Worked example with point defects in crystals that contain copper and their density of states near the Fermi level and maximum atomic spin moment

For this exercise we took 6 point defects in crystals that contain copper and calculated their density of states near the Fermi level and maximum atomic spin moment with HSE06, using the unnamed plane-wave code. The results are in the table.

| crystal | crystal structure | defect | DOS within 0.4 eV of the Fermi level (states/eV per atom) | max. spin moment of an atom (μB) |
|---|---|---|---|---|
| CuAu | P4/mmm | Co-doped, cell of 32 atoms | 0.247 | 2.5 |
| Cu3Sn | P6_3/mmc | 5.56% Mn | 0.233 | 4.3 |
| TiAlCu2 | Heusler | 12.5% V | 0.281 | 2.5 |
| Cu4O3 | I4_1/amd | 16.7% N | 0.131 | 0.6 |
| Cu | fcc | 6.25% V | 0.247 | 2.4 |
| CuRh2Si | Heusler | Ni-doped, cell of 32 atoms | 0.268 | 1.3 |

Sorting the crystals by density of states near the Fermi level did not put the maximum atomic spin moment in any clear order. The maximum atomic spin moment was largest for Cu3Sn with 5.56% Mn at 4.3 μB and smallest for Cu4O3 with 16.7% N at 0.6 μB.